### Minimum optical phonon frequency and maximum zone-centre phonon frequency without LO shift of crystals that contain iridium: calculated values

Below are 7 crystals that contain iridium. Their minimum optical phonon frequency and maximum zone-centre phonon frequency without LO shift were computed at the MACE-MPA-0 level with MACE 0.3.16. The mean atomic mass is not a calculated result. It follows directly from the chemical formula.

```
crystal     structure  min. optical phonon at Γ (cm⁻¹)  max. phonon at Γ, no LO shift (cm⁻¹)  mean atomic mass (u)
TiIrO4           Pmmm                             −207                                   690                    51
IrSO             Cmmm                              −91                                   556                    80
IrSi             Pnma                               60                                   442                   110
TiIr             Pmma                               78                                   231                   120
ScIr6AsP3         P-6                               21                                   455                   124
TiNb3Ir8        P-4m2                              −82                                   267                   155
VIr3       Cu3Au type                              112                                   184                   157
```

A tendency appears when we sort by the maximum zone-centre phonon frequency without LO shift. As the maximum zone-centre phonon frequency without LO shift becomes higher, the minimum optical phonon frequency mostly becomes lower. IrSi and TiNb3Ir8 run against this tendency. Although IrSi has the higher maximum zone-centre phonon frequency without LO shift (442 cm⁻¹, compared with 267 cm⁻¹ for TiNb3Ir8), its minimum optical phonon frequency of 60 cm⁻¹ is higher than the −82 cm⁻¹ of TiNb3Ir8.

Look at the signs of the phonon frequencies in the table. A negative value marks an imaginary frequency. Such a frequency tells us that this form of the structure is not stable.